# Point defects in crystals that contain zinc, calculated change in volume per atom and distance to the site's neighbours

The change in volume per atom and distance to the site's neighbours shown here for 16 point defects in crystals that contain zinc are calculated values. MACE 0.3.16 was used, with MACE-MPA-0 as the method.

| crystal | crystal structure | defect | change in volume (%) | mean distance to neighbours (Å) |
|---|---|---|---|---|
| MgZn4O5 | I-4m2 | 20% Cl | 12.91 | 2.49 |
| ZnCd6Te7 | Cm | 16.7% In | 2.13 | 2.95 |
| ZnO | wurtzite | F-doped, cell of 36 atoms | 1.63 | 2.22 |
| ZnSnO3 | R3c | In-doped, cell of 40 atoms | 1.63 | 2.12 |
| MgZnO2 | R3m | 7.14% F, +3% biaxial strain in the (0001) plane | 0.99 | 2.23 |
| MgZnGeO4 | C2/m | 12.5% N | 0.56 | 1.76 |
| MgZn2O3 | Cm | 8.33% Ga | 0.44 | 1.90 |
| ZnAg2GeS4 | I-4 | Ga-doped, cell of 32 atoms | 0.39 | 2.29 |
| Mg2Zn2CdO5 | R3m | 16.7% Fe | 0.23 | 1.95 |
| Mg3ZnO4 | R-3m | 16.7% Al | 0.04 | 1.97 |
| ZnNiSb | half-Heusler | Fe-doped, cell of 24 atoms | −0.10 | 2.57 |
| MgZn4Cd3O8 | Cm | 12.5% Cu | −0.23 | 2.04 |
| Zn5HgTe4Se2 | P3m1 | 25% Sb | −0.57 | 2.70 |
| Cu2ZnSnSe4 | I-42m | Re-doped, cell of 40 atoms | −1.05 | 2.41 |
| ZnAg2GeSe4 | I-4 | B-doped, cell of 40 atoms | −2.63 | 2.11 |
| ZnBeTe2 | I-42d | B-doped, cell of 32 atoms | −2.82 | 2.40 |

Among the listed crystals, the change in volume per atom is largest for MgZn4O5 with 20% Cl, at 12.91 %, and smallest for B-doped ZnBeTe2, at −2.82 %. Between distance to the site's neighbours and change in volume per atom, no clear connection can be made out for these crystals.